### Work function, density of states near the Fermi level, mean nearest-neighbour distance and band gap computed for films that contain barium

Below you will find 11 films that contain barium, each with its work function, density of states near the Fermi level, mean nearest-neighbour distance and band gap as calculated in VASP 6.6.1 with PBEsol.

```
crystal         crystal structure                     film  work function (eV)  DOS within 0.2 eV of the Fermi level (states/eV per atom)  mean nearest-neighbour distance (Å)  band gap (eV)
CsBa2(110)                      –   8 Å, Ba at the surface               2.457                                                       1.93                                4.535            0.0
BaMg2(10-10)             P6_3/mmc                   11.3 Å               2.465                                                       0.97                                3.299            0.0
BaLu2Zr(11-20)              P-6m2                    5.2 Å               2.599                                                       1.36                                3.240            0.0
BaCuO2(001)                  Cmcm                    6.0 Å               3.124                                                       0.90                                2.046            0.0
BaMgSi(100)                P4/nmm                    6.9 Å               3.206                                                       0.53                                2.906            0.0
BaSr2Si3(100)                   –   7 Å, Sr at the surface               3.396                                                       0.75                                2.845            0.0
BaLa2Si3(100)                   –   7 Å, La at the surface               3.494                                                       1.18                                2.797            0.0
BaPtSb(11-20)               P-6m2                    4.5 Å               3.560                                                       0.90                                2.813            0.0
Rb3Ba2O10(100)                  –  10 Å, Ba at the surface               3.627                                                       1.80                                1.810            0.0
BaFe2AsP(100)                I4mm                    3.8 Å               4.275                                                       0.78                                2.420            0.0
BaCu2As2(101)              I4/mmm                    7.9 Å               4.361                                                       0.46                                2.543            0.0
```

On the whole, the work function goes down as the mean nearest-neighbour distance goes up: where the mean nearest-neighbour distance is larger, the work function is mostly smaller. An example that does not fit is BaPtSb(11-20), whose mean nearest-neighbour distance of 2.813 Å is larger than the 2.046 Å of BaCuO2(001), while its work function, at 3.560 eV, is larger than the 3.124 eV of BaCuO2(001). The mean nearest-neighbour distance is largest for CsBa2(110) (4.535 Å) and smallest for Rb3Ba2O10(100) (1.810 Å).